### Films that contain magnesium: work function and density of states near the Fermi level

We calculate the work function and density of states near the Fermi level of 6 films that contain magnesium. We use r2SCAN+SOC and run the calculations in the unnamed plane-wave code. The table below shows the results. All structures are first relaxed with r2SCAN. Only then do we compute the values.

```json
[
  {"crystal": "MgPd2Pt5(100)", "crystal structure": "I4/mmm", "film": "9.7 Å", "work function (eV)": 5.12, "DOS within 0.2 eV of the Fermi level (states/eV per atom)": 1.07},
  {"crystal": "MgNbPt2(110)", "crystal structure": "P4/mmm", "film": "6.1 Å", "work function (eV)": 4.39, "DOS within 0.2 eV of the Fermi level (states/eV per atom)": 0.52},
  {"crystal": "Mg3Sn(0001)", "crystal structure": "P6_3/mmc", "film": "10.3 Å", "work function (eV)": 3.67, "DOS within 0.2 eV of the Fermi level (states/eV per atom)": 0.37},
  {"crystal": "BaMg2Ge2(100)", "crystal structure": "I4/mmm", "film": "6.9 Å", "work function (eV)": 3.54, "DOS within 0.2 eV of the Fermi level (states/eV per atom)": 0.49},
  {"crystal": "BaMgAgGe2(100)", "crystal structure": "I-4m2", "film": "6.8 Å", "work function (eV)": 3.54, "DOS within 0.2 eV of the Fermi level (states/eV per atom)": 0.45},
  {"crystal": "YMgAg(10-10)", "crystal structure": "P-62m", "film": "19.6 Å", "work function (eV)": 3.21, "DOS within 0.2 eV of the Fermi level (states/eV per atom)": 0.88}
]
```

YMgAg(10-10) shows the smallest work function, 3.21 eV. MgPd2Pt5(100) shows the largest, 5.12 eV. Compare the work function with the density of states near the Fermi level. No clear trend links them in this set.